### Calculated mean nearest-neighbour distance and work function of films with (100) faces

This table gathers calculated values of the mean nearest-neighbour distance and work function for 10 films with (100) faces. All of them come from PBEsol calculations run in GPAW.

| crystal | crystal structure | film | mean nearest-neighbour distance (Å) | work function (eV) |
|---|---|---|---|---|
| Au3Pd2(100) | C2/m | 12.1 Å | 2.76 | 5.137 |
| ScInN2(100) | C2/m | 9.7 Å | 2.18 | 4.049 |
| ZrAl3(100) | I4/mmm | 4.0 Å | 2.74 | 4.021 |
| TiMn2Sn(100) | Ama2 | 6.6 Å | 2.49 | 4.296 |
| WSiGe(100) | Ibam | 8.0 Å | 2.58 | 4.519 |
| PtIrGe2(100) | Pmn2_1 | 5.5 Å | 2.44 | 4.780 |
| TiTaMo3(100) | – | 13 Å, Ta at the surface | 2.62 | 3.897 |
| CoB(100) | Pnma | 10.2 Å | 1.93 | 4.431 |
| Ta9Ga4Cd2(100) | – | 10 Å, Cd at the surface | 2.63 | 4.463 |
| Hf3Si2(100) | P4/mbm | 3.5 Å | 2.63 | 3.912 |

Of the crystals in the table, Au3Pd2(100) has the largest mean nearest-neighbour distance, at 2.76 Å, and CoB(100) the smallest mean nearest-neighbour distance, at 1.93 Å. In this table, mean nearest-neighbour distance and work function show no clear relation to each other. Although the mean nearest-neighbour distance of Au3Pd2(100) (2.76 Å) is close to that of ZrAl3(100) (2.74 Å), their work function differs clearly, at 5.137 eV against 4.021 eV.